The following table holds 11 films with (001) faces. For each of them the density of states near the Fermi level and mean nearest-neighbour distance were calculated with PBE, and the program used was VASP.

```
crystal       crystal structure                     film  DOS within 0.2 eV of the Fermi level (states/eV per atom)  mean nearest-neighbour distance (Å)
NiMo(001)                     –  11 Å, Mo at the surface                                                       1.58                               2.5142
Nb2Mo3(001)                   –   8 Å, Nb at the surface                                                       1.11                               2.7155
InAs(001)                     –  14 Å, As at the surface                                                       0.64                               2.8358
WSiGe(001)                 Cmcm                   11.6 Å                                                       0.63                               2.5717
LaSe(001)             rock salt                   15.3 Å                                                       0.53                               2.9980
NiCu5(001)                 P2/m                    6.2 Å                                                       0.53                               2.5239
W2Si3Ge(001)               Imma                    8.0 Å                                                       0.47                               2.5563
ScTiP2(001)                   –  11 Å, Ti at the surface                                                       0.47                               2.4986
AuSn4(001)                 Ccce                   10.0 Å                                                       0.46                               2.8243
Cu4Pt(001)                 Immm                    6.6 Å                                                       0.46                               2.5373
YScSb2(001)                   –   12 Å, Y at the surface                                                       0.20                               2.9563
```

Of all the crystals in the table, NiMo(001) has the highest density of states near the Fermi level, 1.58 states/eV per atom, and YScSb2(001) the lowest, 0.20 states/eV per atom. The mean nearest-neighbour distance and the density of states near the Fermi level do not appear to be related in any clear way here. NiMo(001) and ScTiP2(001) have nearly the same mean nearest-neighbour distance, 2.5142 Å and 2.4986 Å, but clearly different densities of states near the Fermi level: 1.58 states/eV per atom and 0.47 states/eV per atom.